Films with (311) faces and their calculated mean nearest-neighbour distance and surface energy

Calculations with LAMMPS at the EAM level supply the mean nearest-neighbour distance and surface energy of the 7 films with (311) faces assembled in the table.

| crystal | crystal structure | film | mean nearest-neighbour distance (Å) | surface energy (J/m²) |
|---|---|---|---|---|
| Al(311) | fcc | 6.1 Å | 2.837 | 1.0 |
| Cu(311) | fcc | 4.3 Å | 2.461 | 1.4 |
| FeNi3(311) | Cu3Au type | 6.3 Å | 2.418 | 2.1 |
| Ag(311) | fcc | 12.5 Å | 2.853 | 0.8 |
| Au(311) | fcc | 3.7 Å | 2.659 | 1.9 |
| Nb(311) | bcc | 4.0 Å | 2.503 | 2.1 |
| Mg(311) | fcc | 8.1 Å | 3.132 | 0.4 |

The data suggest that the mean nearest-neighbour distance is generally smaller in crystals whose surface energy is higher. A counterexample is provided by Au(311), whose surface energy is higher than that of Cu(311) (1.9 J/m² against 1.4 J/m²) while its mean nearest-neighbour distance is larger (2.659 Å against 2.461 Å).